This exercise uses 18 crystals that contain tellurium. Their formation energy, volume per atom and density come from calculations with PBEsol+D3 in SIESTA 5.4.2. The mean atomic mass does not come from the calculations. It is found from the formula alone.

```json
[
  {"crystal": "Na4Ag4Te2SeS", "structure": "I4mm", "formation energy (eV/atom)": -0.578, "mean atomic mass (u)": 74.14, "volume per atom (Å³)": 21.9, "density (g/cm³)": 5.6},
  {"crystal": "Zn4TeSe3", "structure": "P-43m", "formation energy (eV/atom)": -0.457, "mean atomic mass (u)": 78.25, "volume per atom (Å³)": 23.6, "density (g/cm³)": 5.5},
  {"crystal": "GaAg2BTe3Se", "structure": "P1", "formation energy (eV/atom)": -0.032, "mean atomic mass (u)": 94.76, "volume per atom (Å³)": 24.7, "density (g/cm³)": 6.4},
  {"crystal": "Zn2TeSe", "structure": "Pmn2_1", "formation energy (eV/atom)": -0.360, "mean atomic mass (u)": 84.33, "volume per atom (Å³)": 25.1, "density (g/cm³)": 5.6},
  {"crystal": "Sn4Te3SeS4", "structure": "P3m1", "formation energy (eV/atom)": -0.326, "mean atomic mass (u)": 88.74, "volume per atom (Å³)": 25.1, "density (g/cm³)": 5.9},
  {"crystal": "As2Te2Se", "structure": "R-3m", "formation energy (eV/atom)": -0.080, "mean atomic mass (u)": 96.80, "volume per atom (Å³)": 25.7, "density (g/cm³)": 6.3},
  {"crystal": "Ga4Te2SeS", "structure": "P3m1", "formation energy (eV/atom)": -0.444, "mean atomic mass (u)": 80.64, "volume per atom (Å³)": 26.3, "density (g/cm³)": 5.1},
  {"crystal": "GaAuTeSe", "structure": "I2_12_12_1", "formation energy (eV/atom)": -0.112, "mean atomic mass (u)": 118.32, "volume per atom (Å³)": 26.7, "density (g/cm³)": 7.4},
  {"crystal": "Ga2TeSe", "structure": "P3m1", "formation energy (eV/atom)": -0.428, "mean atomic mass (u)": 86.50, "volume per atom (Å³)": 26.9, "density (g/cm³)": 5.3},
  {"crystal": "Ga2TeSe", "structure": "P-6m2", "formation energy (eV/atom)": -0.428, "mean atomic mass (u)": 86.50, "volume per atom (Å³)": 27.1, "density (g/cm³)": 5.3},
  {"crystal": "InBiTeSe2", "structure": "R3m", "formation energy (eV/atom)": -0.381, "mean atomic mass (u)": 121.87, "volume per atom (Å³)": 27.3, "density (g/cm³)": 7.4},
  {"crystal": "Al2TeSe", "structure": "R3m", "formation energy (eV/atom)": -0.466, "mean atomic mass (u)": 65.13, "volume per atom (Å³)": 27.4, "density (g/cm³)": 3.9},
  {"crystal": "BiSbTeSe2", "structure": "R3m", "formation energy (eV/atom)": -0.261, "mean atomic mass (u)": 123.26, "volume per atom (Å³)": 28.2, "density (g/cm³)": 7.3},
  {"crystal": "ZnTe", "structure": "P6_3mc", "formation energy (eV/atom)": -0.179, "mean atomic mass (u)": 96.49, "volume per atom (Å³)": 28.2, "density (g/cm³)": 5.7},
  {"crystal": "Cd4TeSe3", "structure": "P-43m", "formation energy (eV/atom)": -0.454, "mean atomic mass (u)": 101.77, "volume per atom (Å³)": 29.0, "density (g/cm³)": 5.8},
  {"crystal": "Mg2TeSe", "structure": "Pmn2_1", "formation energy (eV/atom)": -1.007, "mean atomic mass (u)": 63.80, "volume per atom (Å³)": 29.2, "density (g/cm³)": 3.6},
  {"crystal": "Hg4TeSe3", "structure": "P-43m", "formation energy (eV/atom)": -0.152, "mean atomic mass (u)": 145.86, "volume per atom (Å³)": 29.5, "density (g/cm³)": 8.2},
  {"crystal": "Bi2Te2Se", "structure": "R-3m", "formation energy (eV/atom)": -0.312, "mean atomic mass (u)": 150.43, "volume per atom (Å³)": 31.3, "density (g/cm³)": 8.0}
]
```

There is a trend. A higher density tends to go with a higher mean atomic mass. Compare Na4Ag4Te2SeS and Ga2TeSe (P3m1). The density is higher for Na4Ag4Te2SeS, 5.6 g/cm³ against 5.3 g/cm³. Still, the mean atomic mass of Na4Ag4Te2SeS is lower, 74.14 u against 86.50 u. Density equals mean atomic mass divided by volume per atom. For Ga2TeSe (P3m1) the volume per atom is 26.9 Å³. For Na4Ag4Te2SeS it is 21.9 Å³. This difference outweighs the heavier atoms of Ga2TeSe (P3m1), and so Ga2TeSe (P3m1) is less dense. Split the table in two. The 3 crystals that contain bismuth have a mean density of 7.6 g/cm³. The rest have 5.7 g/cm³. Consider Zn4TeSe3 5.5 g/cm³, Cd4TeSe3 5.8 g/cm³, Hg4TeSe3 8.2 g/cm³. Only one element is replaced, by the next one down the group. The density goes up every time.